## Point defects in crystals that contain selenium: maximum gap near the Fermi level and maximum atomic spin moment

Calculated values of maximum gap near the Fermi level and maximum atomic spin moment for 15 point defects in crystals that contain selenium are collected in the table. The calculations used PBEsol in GPAW.

```json
[
  {"crystal": "ZnSe2O5", "crystal structure": "Pbcn", "defect": "Se vacancy, cell of 31 atoms", "max. gap near the Fermi level (eV)": 2.98, "max. spin moment of an atom (μB)": 0.691},
  {"crystal": "MgSe", "crystal structure": "zinc blende", "defect": "Au-doped, cell of 54 atoms", "max. gap near the Fermi level (eV)": 1.79, "max. spin moment of an atom (μB)": 0.239},
  {"crystal": "Mg4Te3Se", "crystal structure": "P-4m2", "defect": "P-doped, cell of 32 atoms", "max. gap near the Fermi level (eV)": 1.77, "max. spin moment of an atom (μB)": 0.225},
  {"crystal": "Zn2SeS", "crystal structure": "R3m", "defect": "Bi-doped, cell of 28 atoms", "max. gap near the Fermi level (eV)": 1.34, "max. spin moment of an atom (μB)": 0.231},
  {"crystal": "W2MoSe3S3", "crystal structure": "–", "defect": "Cl-doped, sheet, cell of 27 atoms", "max. gap near the Fermi level (eV)": 1.34, "max. spin moment of an atom (μB)": 0.320},
  {"crystal": "Zn4SeS3", "crystal structure": "Pm", "defect": "6.25% In", "max. gap near the Fermi level (eV)": 1.25, "max. spin moment of an atom (μB)": 0.172},
  {"crystal": "Mg4TeSe3", "crystal structure": "Cm", "defect": "8.33% Sb, −1.5% biaxial strain in the (001) plane", "max. gap near the Fermi level (eV)": 1.18, "max. spin moment of an atom (μB)": 0.235},
  {"crystal": "VTl3Se4", "crystal structure": "I-43m", "defect": "6.25% P", "max. gap near the Fermi level (eV)": 1.14, "max. spin moment of an atom (μB)": 0.127},
  {"crystal": "BeSe", "crystal structure": "zinc blende", "defect": "Be-on-Se antisite, cell of 54 atoms", "max. gap near the Fermi level (eV)": 1.01, "max. spin moment of an atom (μB)": 0.156},
  {"crystal": "SiSnSe2S2", "crystal structure": "C2", "defect": "Bi-doped, +3% biaxial strain in the (001) plane, cell of 30 atoms", "max. gap near the Fermi level (eV)": 0.93, "max. spin moment of an atom (μB)": 0.113},
  {"crystal": "MgZnSe2", "crystal structure": "P3m1", "defect": "H interstitial, cell of 37 atoms", "max. gap near the Fermi level (eV)": 0.77, "max. spin moment of an atom (μB)": 0.159},
  {"crystal": "LiIn2CuSe4", "crystal structure": "I-4", "defect": "25% Ti", "max. gap near the Fermi level (eV)": 0.75, "max. spin moment of an atom (μB)": 0.629},
  {"crystal": "Na3SbSe4", "crystal structure": "I-43m", "defect": "As-doped, cell of 32 atoms", "max. gap near the Fermi level (eV)": 0.40, "max. spin moment of an atom (μB)": 0.242},
  {"crystal": "CdSe", "crystal structure": "zinc blende", "defect": "6.25% Mn", "max. gap near the Fermi level (eV)": 0.27, "max. spin moment of an atom (μB)": 4.089},
  {"crystal": "Rb2TeSe4", "crystal structure": "C2/m", "defect": "16.7% Nb", "max. gap near the Fermi level (eV)": 0.25, "max. spin moment of an atom (μB)": 0.653}
]
```

With 4.089 μB, CdSe with 6.25% Mn has the largest maximum atomic spin moment in the table, while Bi-doped SiSnSe2S2 has the smallest, 0.113 μB. Across the table, the maximum atomic spin moment and the maximum gap near the Fermi level vary without a clear connection. The maximum atomic spin moment hardly separates Au-doped MgSe (0.239 μB) from As-doped Na3SbSe4 (0.242 μB). Their maximum gap near the Fermi level, however, does: 1.79 eV for Au-doped MgSe and 0.40 eV for As-doped Na3SbSe4.